Defect formation energy, maximum shift of a host atom and outward shift of the neighbours, tungsten vacancies

The table lists defect formation energy, maximum shift of a host atom and outward shift of the neighbours for 11 tungsten vacancies, calculated with PET-OMat-S+D3(BJ) in UPET 0.3.1.

```json
[
  {"crystal": "WMoSe4", "crystal structure": "P-6m2", "defect": "W vacancy, cell of 23 atoms", "defect formation energy (eV)": 4.448, "max. shift of a host atom (Å)": 0.053, "mean outward shift of neighbours (Å)": -0.05},
  {"crystal": "WS2", "crystal structure": "P6_3/mmc", "defect": "W vacancy, cell of 23 atoms", "defect formation energy (eV)": 3.483, "max. shift of a host atom (Å)": 0.056, "mean outward shift of neighbours (Å)": -0.03},
  {"crystal": "W3MoS8", "crystal structure": "P-6m2", "defect": "W vacancy (site 1 of 2), cell of 47 atoms", "defect formation energy (eV)": 6.312, "max. shift of a host atom (Å)": 0.058, "mean outward shift of neighbours (Å)": -0.04},
  {"crystal": "W2Se3S", "crystal structure": "P3m1", "defect": "W vacancy (next to 6 Se), cell of 23 atoms", "defect formation energy (eV)": 4.445, "max. shift of a host atom (Å)": 0.063, "mean outward shift of neighbours (Å)": -0.05},
  {"crystal": "W2SeS3", "crystal structure": "P3m1", "defect": "W vacancy (next to 6 S), cell of 23 atoms", "defect formation energy (eV)": 6.194, "max. shift of a host atom (Å)": 0.063, "mean outward shift of neighbours (Å)": -0.02},
  {"crystal": "W3MoSe7S", "crystal structure": "P3m1", "defect": "W vacancy (site 1 of 3), cell of 35 atoms", "defect formation energy (eV)": 4.263, "max. shift of a host atom (Å)": 0.073, "mean outward shift of neighbours (Å)": -0.07},
  {"crystal": "WSe2", "crystal structure": "P6_3/mmc", "defect": "W vacancy, −4.5% biaxial strain in the (0001) plane, cell of 23 atoms", "defect formation energy (eV)": 2.560, "max. shift of a host atom (Å)": 0.073, "mean outward shift of neighbours (Å)": -0.07},
  {"crystal": "WMoSeS3", "crystal structure": "P3m1", "defect": "W vacancy (site 1 of 2), cell of 35 atoms", "defect formation energy (eV)": 5.877, "max. shift of a host atom (Å)": 0.096, "mean outward shift of neighbours (Å)": 0.00},
  {"crystal": "W2Mo2Se3S5", "crystal structure": "P3m1", "defect": "W vacancy (next to 6 S), cell of 35 atoms", "defect formation energy (eV)": 5.729, "max. shift of a host atom (Å)": 0.171, "mean outward shift of neighbours (Å)": 0.01},
  {"crystal": "WMoSe2S2", "crystal structure": "P3m1", "defect": "W vacancy, cell of 23 atoms", "defect formation energy (eV)": 4.958, "max. shift of a host atom (Å)": 0.203, "mean outward shift of neighbours (Å)": -0.03},
  {"crystal": "WSeS", "crystal structure": "C2/m", "defect": "W vacancy (site 1 of 2), cell of 23 atoms", "defect formation energy (eV)": 5.273, "max. shift of a host atom (Å)": 0.357, "mean outward shift of neighbours (Å)": -0.02}
]
```

Crystals with a larger outward shift of the neighbours mostly have a higher defect formation energy, with some exceptions. Compare the W vacancy in WSeS and the W vacancy in W3MoS8. The W vacancy in WSeS has a larger outward shift of the neighbours (−0.02 Å vs −0.04 Å), but its defect formation energy is lower: 5.273 eV vs 6.312 eV.

All defects are neutral, with energies referred to atoms exchanged with the pure elements.